## Maximum gap near the Fermi level and distance to the site's neighbours of arsenic-doped crystals

I calculated the maximum gap near the Fermi level and distance to the site's neighbours of 9 arsenic-doped crystals with GFN1-xTB, using tblite 0.8.0, and the values are collected in the table below.

| crystal | crystal structure | defect | max. gap near the Fermi level (eV) | mean distance to neighbours (Å) |
|---|---|---|---|---|
| MoSeS | P-6m2 | As-doped, +2% biaxial strain in the (0001) plane, cell of 24 atoms | 0.7 | 2.65 |
| Si3Ge5 | P3m1 | As-doped, cell of 32 atoms | 0.2 | 2.54 |
| WS2 | P6_3/mmc | As-doped, +2.4% biaxial strain in the (0001) plane, cell of 24 atoms | 0.7 | 2.52 |
| WSeS | P3m1 | As-doped, cell of 48 atoms | 0.7 | 2.52 |
| SiGe | Pmm2 | As-doped, cell of 32 atoms | 0.4 | 2.48 |
| PtSe2 | – | As-doped, sheet, cell of 36 atoms | 0.8 | 2.42 |
| Si4GeC5 | Cm | As-doped, cell of 30 atoms | 1.9 | 2.27 |
| Si4SnC5 | I-4m2 | As-doped, cell of 50 atoms | 1.8 | 2.27 |
| SiC | R-3m | As-doped, cell of 28 atoms | 0.9 | 2.02 |

- There is a loose tendency for crystals with a larger distance to the site's neighbours to have a smaller maximum gap near the Fermi level.
- I'd point out As-doped MoSeS and As-doped SiGe as a counterexample. As-doped MoSeS has a distance to the site's neighbours of 2.65 Å and As-doped SiGe one of 2.48 Å, while their maximum gaps near the Fermi level are 0.7 eV and 0.4 eV, so the maximum gap near the Fermi level of As-doped MoSeS is larger.
- If I take only the 3 crystals that contain carbon, the distance to the site's neighbours averages 2.19 Å. The others average 2.52 Å.
- As-doped MoSeS comes out on top in distance to the site's neighbours at 2.65 Å, while As-doped SiC sits at the bottom with 2.02 Å.